Data on band gaps for crystals of space group P-3m1

Listed below are 7 crystals of space group P-3m1 with their band gaps, as obtained from PBE calculations in GPAW. Structures: relaxed with r2SCAN+D3(BJ) prior to the calculations reported here. Unlike the other quantities, the mean atomic mass requires no calculation beyond the formula.

| crystal | mean atomic mass (u) | band gap (eV) |
|---|---|---|
| NbWSe4 | 98.77 | 0.00 |
| TaWSe4 | 113.45 | 0.00 |
| WMoSe4 | 99.28 | 0.89 |
| CdH2O2 | 29.28 | 1.75 |
| ZnH2O2 | 19.88 | 2.61 |
| ZnCd2Cl6 | 55.88 | 3.67 |
| MgH2O2 | 11.66 | 4.71 |

Where the band gap is larger, the mean atomic mass is mostly lower. An exception is WMoSe4: its band gap is larger than that of NbWSe4 (0.89 eV against 0.00 eV), but its mean atomic mass is higher (99.28 u against 98.77 u). The 3 crystals that contain selenium have a mean band gap of 0.30 eV, the remaining ones a mean of 3.19 eV.